## Mean nearest-neighbour distance, density of states near the Fermi level and Fermi velocity: crystals that contain lithium

We calculated the mean nearest-neighbour distance, density of states near the Fermi level and Fermi velocity of 7 crystals that contain lithium with PBEsol, using CP2K 2026.2. The table collects the results. Mean atomic mass comes straight from the formula, not from the calculations.

```
crystal	structure	mean nearest-neighbour distance (Å)	DOS within 0.2 eV of the Fermi level (states/eV per atom)	mean atomic mass (u)	mean Fermi velocity (×10⁵ m/s)
LiAg2Si	Heusler	2.679	0.2	63	11.4
LiCdPtSn	F-43m	2.846	0.3	108	10.3
LiAu	CsCl type	2.644	0.3	102	8.5
LiAu	I4_1/amd	2.733	0.3	102	8.0
LiAl2Ir	Heusler	2.602	0.4	63	7.7
LiHf2	I4/mmm	3.025	0.6	121	4.2
Li2TiAl	Heusler	2.668	0.6	22	3.4
```

Crystals with a higher mean atomic mass mostly have a larger mean nearest-neighbour distance too. Compare LiAu (CsCl type) and LiAg2Si. The mean atomic mass of LiAu (CsCl type) is higher, 102 u against 63 u, but its mean nearest-neighbour distance is smaller: 2.644 Å against 2.679 Å. The mean nearest-neighbour distance ranges from 2.602 Å for LiAl2Ir up to 3.025 Å for LiHf2.